### Table of minimum direct gap and volume per atom, crystals of space group P-6

Calculated values (PBE, VASP) of the minimum direct gap and volume per atom are tabulated for 6 crystals of space group P-6. Mean atomic masses are taken from the formulas, not from the calculations.

| crystal | minimum direct gap (eV) | mean atomic mass (u) | volume per atom (Å³) |
|---|---|---|---|
| LaYBr3Cl3 | 3.384 | 71.7 | 28.10 |
| CaHgGeSe3 | 1.385 | 91.7 | 32.61 |
| Sc2I3Br3 | 1.347 | 88.8 | 47.93 |
| La2I3Br3 | 2.545 | 112.3 | 36.32 |
| Hf3Si3N8 | 2.294 | 52.3 | 13.69 |
| BaHgPbSe3 | 1.061 | 130.3 | 42.88 |

The volume per atom and the mean atomic mass tend to increase together. Against the tendency, the mean atomic mass of Sc2I3Br3 is lower than that of La2I3Br3 (88.8 u against 112.3 u), although Sc2I3Br3 has the larger volume per atom (47.93 Å³ against 36.32 Å³). The volume per atom ranges from 13.69 Å³ for Hf3Si3N8 to 47.93 Å³ for Sc2I3Br3. With PBE, volumes are usually slightly overestimated, and the densities are correspondingly slightly too low.